### Sheets that contain tin: band gap and electron affinity

The table contains 8 sheets that contain tin together with their band gap and electron affinity, which were calculated with HSE06@PBE in GPAW. The atomic positions and cell shapes came from an earlier relaxation with rev-vdW-DF2.

\begin{tabular}{lrrr}
\hline
crystal & form & band gap (eV) & electron affinity (eV) \\
\hline
HfSnO3 & single layer & 4.761 & 1.43 \\
MoSnO5 & single layer & 4.277 & 5.23 \\
CdSnP2S6 & single layer & 2.623 & 3.44 \\
PtSnP2Se6 & single layer & 1.583 & 4.29 \\
Sn2AsBr & single layer & 0.903 & 4.42 \\
Sn2BiSb3Te8 & single layer & 0.862 & 4.08 \\
SnSb2Te4 & single layer & 0.832 & 4.08 \\
SnBiSbTe4 & 2 layers & 0.669 & 4.19 \\
\hline
\end{tabular}

Sorting the crystals by band gap did not bring them into any recognisable order of electron affinity. The electron affinity ranged from 1.43 eV for HfSnO3 to 5.23 eV for MoSnO5.